Data on crystals of space group C222 that contain oxygen: lattice parameter b, lattice parameter c and maximum zone-centre phonon frequency without LO shift

Below are the lattice parameter b, lattice parameter c and maximum zone-centre phonon frequency without LO shift of 10 crystals of space group C222 that contain oxygen. All values come from r2SCAN calculations run in the unnamed plane-wave code.

| crystal | b (Å) | c (Å) | max. phonon at Γ, no LO shift (cm⁻¹) |
|---|---|---|---|
| TiC2O6 | 8.96 | 5.369 | 1247.3 |
| Hf2TiO6 | 10.26 | 6.592 | 965.6 |
| HfSi3O8 | 9.01 | 5.134 | 951.9 |
| ZrHfSi2O8 | 9.81 | 5.261 | 904.6 |
| TiPb2O6 | 10.40 | 6.613 | 901.8 |
| HfTi3O8 | 9.87 | 5.416 | 842.9 |
| ZrHf2TiO8 | 10.37 | 5.581 | 836.0 |
| Zr2HfTiO8 | 10.43 | 5.581 | 820.2 |
| Zr3HfO8 | 10.66 | 5.668 | 796.0 |
| HfSn3O8 | 10.39 | 5.635 | 781.4 |

The maximum zone-centre phonon frequency without LO shift is highest for TiC2O6 (1247.3 cm⁻¹) and lowest for HfSn3O8 (781.4 cm⁻¹). Across the table, the lattice parameter b tends to be smaller in crystals whose maximum zone-centre phonon frequency without LO shift is higher. Hf2TiO6 departs from this pattern relative to ZrHfSi2O8. Its maximum zone-centre phonon frequency without LO shift is higher, 965.6 cm⁻¹ against 904.6 cm⁻¹, while its lattice parameter b is larger, 10.26 Å against 9.81 Å.

Some of these crystals exist only on paper. Calculations like these do not show whether they can be made.